This section looks at 10 crystals that contain magnesium. For each of them, the minimum direct gap and density were calculated with PBEsol, using VASP.

| crystal | structure | minimum direct gap (eV) | density (g/cm³) |
|---|---|---|---|
| MgHfN2 | R-3m | 2.284 | 8.677 |
| Mg2Pt3O8 | P6_3mc | 1.089 | 8.602 |
| SrMgHfTiO6 | F-43m | 1.597 | 5.818 |
| MgZn5O6 | C2 | 0.999 | 5.226 |
| Mg3Zn2Se5 | C2/m | 0.531 | 5.096 |
| MgZn7Se2S6 | P3m1 | 1.519 | 4.229 |
| MgHfS3 | P4mm | 1.127 | 4.016 |
| Mg3Cd5SeS7 | P3m1 | 1.109 | 3.996 |
| Mg3TeC | Pm-3m | 0.725 | 3.979 |
| KMg2GaS4 | I-42m | 2.613 | 2.610 |

- Looking at the density, the two ends of the range are MgHfN2 with 8.677 g/cm³ and KMg2GaS4 with 2.610 g/cm³.
- Comparing the density with the minimum direct gap does not show a clear pattern in this table.
- The minimum direct gap of MgHfN2 is 2.284 eV and that of Mg2Pt3O8 is 1.089 eV, a clear difference, even though their density is nearly the same (8.677 g/cm³ and 8.602 g/cm³).
- For the crystals that contain sulfur, 4 in total, the mean density is 3.713 g/cm³. For the rest it is 6.233 g/cm³.